**Calculated volume per atom, formation energy, density and density of states near the Fermi level of crystals of space group P4/mmm**

For 12 crystals of space group P4/mmm I computed the volume per atom, formation energy, density and density of states near the Fermi level with PBEsol. The calculations were carried out in Quantum ESPRESSO, and the table summarizes the results.

```
crystal    volume per atom (Å³)  formation energy (eV/atom)  density (g/cm³)  DOS within 0.2 eV of the Fermi level (states/eV per atom)
Ti2NbPbO6                11.398                       -2.07             7.17                                                        0.7
La2HgGeO6                13.538                       -1.96             7.94                                                        0.2
KScRu2O6                 11.296                       -1.55             5.62                                                        0.6
Al4CuRh5                 13.010                       -0.88             8.76                                                        0.3
Ru2Pb2O5                 13.364                       -0.85             9.62                                                        0.7
TiNiSi2                  12.442                       -0.59             5.43                                                        0.5
ScP2S4Cl                 22.082                       -0.56             2.54                                                        0.3
La6InHgC2                27.311                       -0.27             7.13                                                        1.0
TiNbAsC                  13.915                       -0.25             6.79                                                        0.5
TiTaAl5W                 15.609                       -0.22             7.28                                                        0.6
MgZr2Ti                  20.893                        0.00             5.06                                                        0.9
Tl4NiPtH4                15.710                        0.16            11.37                                                        0.2
```

In this set, the formation energy is highest for Tl4NiPtH4 and lowest for Ti2NbPbO6, at 0.16 eV/atom and -2.07 eV/atom respectively. As a rule, though not without exception, a crystal with a larger volume per atom also has a higher formation energy here. The trend breaks down for La2HgGeO6 relative to TiNiSi2. Its volume per atom is larger, at 13.538 Å³ against 12.442 Å³, but its formation energy is lower, at -1.96 eV/atom against -0.59 eV/atom. A further exception is found for ScP2S4Cl and TiTaAl5W: ScP2S4Cl has the larger volume per atom (22.082 Å³ against 15.609 Å³), yet its formation energy of -0.56 eV/atom is lower than the -0.22 eV/atom of TiTaAl5W. The mean formation energy is -1.61 eV/atom among the 4 crystals that contain oxygen and -0.33 eV/atom among those that do not. A similar volume per atom does not imply a similar formation energy here. The volume per atom of La2HgGeO6 is 13.538 Å³ and that of Ru2Pb2O5 is 13.364 Å³, but their formation energies are -1.96 eV/atom and -0.85 eV/atom.